### Crystals of space group P-4m2 that contain tellurium: band gaps

Here we look at 9 crystals of space group P-4m2 that contain tellurium. The table shows their band gaps. We calculated these values with PBEsol, using FLEUR. All structures had been relaxed in advance. That relaxation used r2SCAN, a different method. The mean atomic mass is not a calculated result. It follows directly from the chemical formula.

| crystal | mean atomic mass (u) | band gap (eV) |
|---|---|---|
| Al3CuAs2Te2 | 68.69 | 0.75 |
| AgInTe2 | 119.47 | 0.00 |
| Zn2TeSe | 84.33 | 0.86 |
| MgHgTe2 | 120.02 | 0.53 |
| MgCdTe2 | 97.98 | 1.35 |
| HgZnTe2 | 130.29 | 0.00 |
| HgCdTe2 | 142.05 | 0.00 |
| TlCuTe2 | 130.78 | 0.00 |
| Cd2TeSe | 107.85 | 0.34 |

Now compare the mean atomic mass with the band gap. Crystals with a higher mean atomic mass mostly have a smaller band gap. This is a tendency, not a strict rule. Not every crystal follows this trend. Compare MgCdTe2 with Al3CuAs2Te2. MgCdTe2 has the higher mean atomic mass of the two, 97.98 u against 68.69 u. Yet its band gap is larger, 1.35 eV against 0.75 eV.